Table of outward shift of the neighbours and maximum shift of a host atom for point defects in crystals that contain antimony

Calculated outward shift of the neighbours and maximum shift of a host atom for 9 point defects in crystals that contain antimony. Method: PBE. Code: SIESTA.

| crystal | crystal structure | defect | mean outward shift of neighbours (Å) | max. shift of a host atom (Å) |
|---|---|---|---|---|
| Na6HgSb | P-6m2 | Sb-on-Na antisite (site 2 of 2), cell of 24 atoms | -0.099 | 1.2 |
| Mg4InSb | R-3m | Sb-on-In antisite, cell of 24 atoms | 0.117 | 0.1 |
| Al2BiSb | Pm | Sb vacancy (site 1 of 3), cell of 23 atoms | -0.284 | 0.8 |
| GeSb2Te3Se | – | Ge vacancy, sheet, cell of 27 atoms | 0.019 | 0.2 |
| ScPtSb | half-Heusler | Pt-on-Sc antisite, cell of 24 atoms | 0.050 | 0.0 |
| KHgSb | P6_3/mmc | Hg-on-Sb antisite, cell of 24 atoms | 0.001 | 0.0 |
| AlGaSbP | R3m | Al-on-P antisite, cell of 28 atoms | 0.074 | 0.2 |
| AlIn2SbP2 | P3m1 | In vacancy (site 1 of 4), cell of 35 atoms | -0.449 | 0.6 |
| Sb4AsTe4Br | – | Sb vacancy (site 4 of 4), sheet, cell of 19 atoms | -0.323 | 2.2 |

Outward shift of the neighbours and maximum shift of a host atom tend to move in opposite directions here. There are exceptions. The Al-on-P antisite in AlGaSbP is an exception with respect to the Hg-on-Sb antisite in KHgSb. Its outward shift of the neighbours is larger (0.074 Å against 0.001 Å), but its maximum shift of a host atom is larger (0.2 Å against 0.0 Å).